For 9 crystals that contain chlorine we calculated the band gap, volume per atom, density and refractive index with r2SCAN in the unnamed code, and the table collects those values.

| crystal | structure | band gap (eV) | volume per atom (Å³) | density (g/cm³) | long-wavelength refractive index |
|---|---|---|---|---|---|
| Ag5PS4Cl2 | Amm2 | 1.8 | 21.5 | 4.9 | 2.389 |
| AuCl | I4_1/amd | 2.2 | 25.9 | 7.5 | 2.186 |
| Tl2ICl | P4/mmm | 2.1 | 39.4 | 6.0 | 2.172 |
| LaClO | P4/nmm | 4.6 | 19.6 | 5.4 | 2.010 |
| Cs2Sn2Br5Cl | Pmc2_1 | 2.8 | 36.7 | 4.2 | 1.929 |
| CsSnCl3 | Pnma | 3.5 | 32.5 | 3.7 | 1.843 |
| Ca2Cl3F | Pmn2_1 | 5.3 | 21.3 | 2.7 | 1.706 |
| Cs2LiYCl6 | Fm-3m | 5.5 | 28.9 | 3.3 | 1.676 |
| K4BrCl3 | Pm-3m | 5.6 | 32.5 | 2.2 | 1.515 |

Knowing the volume per atom of a crystal in this table doesn't really tell you much about its band gap.